Results for sheets that contain sulfur: electron affinity, ionisation energy and band gap

For 9 sheets that contain sulfur, the electron affinity, ionisation energy and band gap were calculated with r2SCAN+rVV10 using VASP. The results are collected in the following table. The underlying structures are those obtained from an earlier relaxation with r2SCAN.

| crystal | electron affinity (eV) | ionisation energy (eV) | band gap (eV) |
|---|---|---|---|
| Zr2TeSe2S | 5.0 | 5.4 | 0.380 |
| ZrSnS4 | 6.3 | 6.9 | 0.642 |
| W2Te3S | 3.8 | 5.0 | 1.165 |
| HfSn3S8 | 5.8 | 7.0 | 1.177 |
| Zr2SeS3 | 5.3 | 6.5 | 1.210 |
| HfSn2S6 | 5.6 | 7.0 | 1.412 |
| PtSnS4 | 5.0 | 6.4 | 1.460 |
| ZrS2 | 5.2 | 6.8 | 1.567 |
| W2SeS3 | 3.9 | 5.8 | 1.846 |

Ordering the crystals by electron affinity shows that the ionisation energy mostly follows. Those with a larger electron affinity usually have a higher ionisation energy. Against this tendency, ZrSnS4 has a larger electron affinity than HfSn2S6 (6.3 eV and 5.6 eV) but a lower ionisation energy (6.9 eV and 7.0 eV).